**Minimum direct gap, mean nearest-neighbour distance and electron affinity calculated for films with (100) faces**

For 10 films with (100) faces, the minimum direct gap, mean nearest-neighbour distance and electron affinity were obtained from r2SCAN calculations carried out in VASP 6.6.1, and the results are compiled below.

```
crystal	crystal structure	film	minimum direct gap (eV)	mean nearest-neighbour distance (Å)	electron affinity (eV)
NbSi2BiO8(100)	I-4m2	6.8 Å	2.545	1.714	4.398
SiGeO4(100)	Cmmm	6.1 Å	4.037	1.738	4.569
GaAlN2(100)	Pca2_1	5.4 Å	2.814	1.807	3.208
HfSnO4(100)	C2/m	5.3 Å	2.465	2.040	3.956
Bi2O3(100)	P2_1/c	10.8 Å	3.042	2.156	1.833
CsAuO(100)	Cmcm	11.6 Å	1.600	2.314	1.289
Al2InP3(100)	Imm2	5.9 Å	1.037	2.365	4.828
ZrS2(100)	Pca2_1	12.8 Å	1.621	2.481	2.947
MgHg2Te3(100)	I-4m2	4.6 Å	1.746	2.753	3.743
Sn3TeSe2(100)	Immm	8.7 Å	0.634	2.814	3.861
```

The minimum direct gaps range from 0.634 eV for Sn3TeSe2(100) to 4.037 eV for SiGeO4(100). As a general tendency, crystals whose mean nearest-neighbour distance is larger have a smaller minimum direct gap. This tendency is not followed by Bi2O3(100) and NbSi2BiO8(100). Although the mean nearest-neighbour distance of Bi2O3(100) is larger (2.156 Å against 1.714 Å), its minimum direct gap of 3.042 eV is larger than the 2.545 eV of NbSi2BiO8(100). A mean minimum direct gap of 2.738 eV is found for the 5 crystals that contain oxygen, and of 1.570 eV for the others.